### The maximum atomic spin moment and volume per atom of crystals that contain arsenic from calculation

Calculations with PBE in the unnamed plane-wave code gave the maximum atomic spin moment and volume per atom for 6 crystals that contain arsenic, which are tabulated below.

| crystal | structure | max. spin moment of an atom (μB) | volume per atom (Å³) |
|---|---|---|---|
| Fe3NiSbAs7 | Pm | 0.58 | 16.2 |
| LaMn2Ir2As12 | C2/m | 0.66 | 18.3 |
| Mn3SnAs | R-3m | 2.62 | 18.6 |
| LiFeAsO4 | Pnma | 3.34 | 11.5 |
| CaMnBiAs | I4/mmm | 3.47 | 24.5 |
| Li4MnFe3As4O16 | Pm | 4.11 | 11.6 |

The calculations placed CaMnBiAs at the top of the range in volume per atom, with 24.5 Å³, and LiFeAsO4 at the bottom, with 11.5 Å³. No clear relation between the volume per atom and the maximum atomic spin moment was found in this table. The crystals LaMn2Ir2As12 and Mn3SnAs had nearly the same volume per atom (18.3 Å³ and 18.6 Å³) but clearly different values of maximum atomic spin moment (0.66 μB and 2.62 μB). Grouping the crystals showed a mean volume per atom of 13.1 Å³ for the 3 that contain iron, against 20.5 Å³ for all others.